### Results for crystals of three elements: minimum direct gap and effective hole mass

PBEsol calculations in SIESTA gave the minimum direct gap and effective hole mass listed here for 9 crystals of three elements. The structures used here came from an earlier relaxation with LDA.

| crystal | minimum direct gap (eV) | hole mass (mₑ) |
|---|---|---|
| InBN2 (P3m1) | 0.5 | 0.31 |
| Zn5TeSe4 (R3m) | 0.7 | 0.28 |
| AlGa4As5 (Cm) | 1.0 | 0.13 |
| HfSi7C8 (P3m1) | 1.2 | 0.86 |
| WSb2O6 (Aea2) | 1.3 | 1.84 |
| BaCaH4 (P-6m2) | 2.2 | 0.25 |
| Zr3Si3N8 (R3) | 2.4 | 1.35 |
| Hf3Si3N8 (R3) | 2.7 | 1.41 |
| Ba3W2O9 (R-3c) | 3.4 | 3.21 |

A tendency showed between effective hole mass and minimum direct gap: the two mostly rose together. The comparison of InBN2 with AlGa4As5 ran the other way. With 0.31 mₑ against 0.13 mₑ, InBN2 had the larger effective hole mass, yet its minimum direct gap of 0.5 eV was smaller than the 1.0 eV of AlGa4As5.